Lead-doped crystals: change in volume per atom and distance to the site's neighbours

Below are 9 lead-doped crystals. For each one the change in volume per atom and distance to the site's neighbours were calculated with r2SCAN+rVV10, using VASP.

```
crystal    crystal structure                      defect  change in volume (%)  mean distance to neighbours (Å)
Al3GaO6                   R3  Pb-doped, cell of 40 atoms                   4.8                           2.2420
AlGaPN                  P3m1  Pb-doped, cell of 32 atoms                   3.9                           2.4253
TiAs                P6_3/mmc  Pb-doped, cell of 32 atoms                   1.6                           2.7963
GeSn                    P3m1  Pb-doped, cell of 24 atoms                   2.5                           2.8217
GeBiSbSe4                R3m  Pb-doped, cell of 28 atoms                  −0.8                           2.9904
GeBi4Se7               P-3m1  Pb-doped, cell of 36 atoms                  −0.9                           3.0223
GeSb4Te7               P-3m1  Pb-doped, cell of 48 atoms                  −0.6                           3.1671
Li5In4                 P-3m1  Pb-doped, cell of 36 atoms                   0.9                           3.1721
GeBi4Te7               P-3m1  Pb-doped, cell of 36 atoms                  −0.6                           3.2149
```

The distance to the site's neighbours ranges from 2.2420 Å for Pb-doped Al3GaO6 to 3.2149 Å for Pb-doped GeBi4Te7. There is a trend. A larger distance to the site's neighbours tends to go with a smaller change in volume per atom.

The trend has exceptions. One is Pb-doped Li5In4. Its distance to the site's neighbours is 3.1721 Å, above the 2.9904 Å of Pb-doped GeBiSbSe4. But its change in volume per atom, 0.9 %, is larger than the −0.8 % of Pb-doped GeBiSbSe4. The mean distance to the site's neighbours is 3.0433 Å for the 5 crystals that contain germanium. For the others it is 2.6589 Å.